The volumes per atom of 10 crystals of space group Pmmn were calculated with MACE-MPA-0 by means of MACE 0.3.16. The values are reported in the table below. No calculation enters the mean atomic mass, which is fixed by the formula of each crystal.

```
crystal,volume per atom (Å³),mean atomic mass (u)
Cs3AgGe4,38.39,99.6
Cs3AuGe4,37.87,110.8
Cs3CuGe4,36.49,94.1
Cd2SeS,22.28,84.0
CuAu,15.23,130.3
PtRu5,14.07,116.7
Ni3Sb,12.86,74.5
TaNbN2,10.84,75.5
HfTiN2,10.60,63.6
NbVN2,9.76,43.0
```

The mean atomic mass tends to be higher where the volume per atom is larger. An exception is provided by Cs3AgGe4 and CuAu. The volume per atom is larger for Cs3AgGe4, at 38.39 Å³ compared with 15.23 Å³, yet the mean atomic mass of Cs3AgGe4 is lower, at 99.6 u compared with 130.3 u. Another deviation is observed for Cs3CuGe4 and PtRu5. Of the two, the larger volume per atom belongs to Cs3CuGe4, at 36.49 Å³ against 14.07 Å³, whereas the mean atomic mass of Cs3CuGe4 is lower, at 94.1 u against 116.7 u. The volume per atom ranges from 9.76 Å³ for NbVN2 to 38.39 Å³ for Cs3AgGe4.